**Films with (11-20) faces: ionisation energy, electron affinity and band gap**

We ran WC calculations in SIESTA 5.4.2 for 11 films with (11-20) faces. The table shows the resulting ionisation energy, electron affinity and band gap. Geometries were taken from an earlier relaxation with PBEsol.

```
crystal,crystal structure,film,ionisation energy (eV),electron affinity (eV),band gap (eV)
AlGa2P2N(11-20),P3m1,5.5 Å,5.2,4.684,0.5
K3Ag2Bi5S10(11-20),–,"10 Å, Ag at the surface",5.3,4.534,0.7
AlGaSbAs(11-20),P3m1,6.3 Å,4.9,4.464,0.5
AlGaPN(11-20),P3m1,7.0 Å,5.2,4.103,1.1
GaN(11-20),wurtzite,8.0 Å,5.8,4.011,1.8
ZnBe3Se2S2(11-20),R3m,9.0 Å,5.9,3.902,2.0
Al2TeC(11-20),R3m,7.3 Å,4.5,3.782,0.8
Ga5SbAs4(11-20),R3m,4.1 Å,5.1,3.589,1.5
MgCdTe2(11-20),P3m1,9.2 Å,5.6,3.352,2.3
Si2Ge3Sn(11-20),P3m1,"6.1 Å, H-capped",4.7,3.134,1.5
SiGe2Sn(11-20),P3m1,"6.2 Å, H-capped",4.9,3.024,1.9
```

The 4 crystals that contain aluminium have a mean band gap of 0.7 eV. For the others, the mean is 1.7 eV. The electron affinity and the band gap mostly run against each other: a larger electron affinity usually means a smaller band gap. ZnBe3Se2S2(11-20) and Si2Ge3Sn(11-20) break the trend. With 3.902 eV, the electron affinity of ZnBe3Se2S2(11-20) is larger than the 3.134 eV of Si2Ge3Sn(11-20). The band gap of ZnBe3Se2S2(11-20) is larger, though: 2.0 eV against 1.5 eV.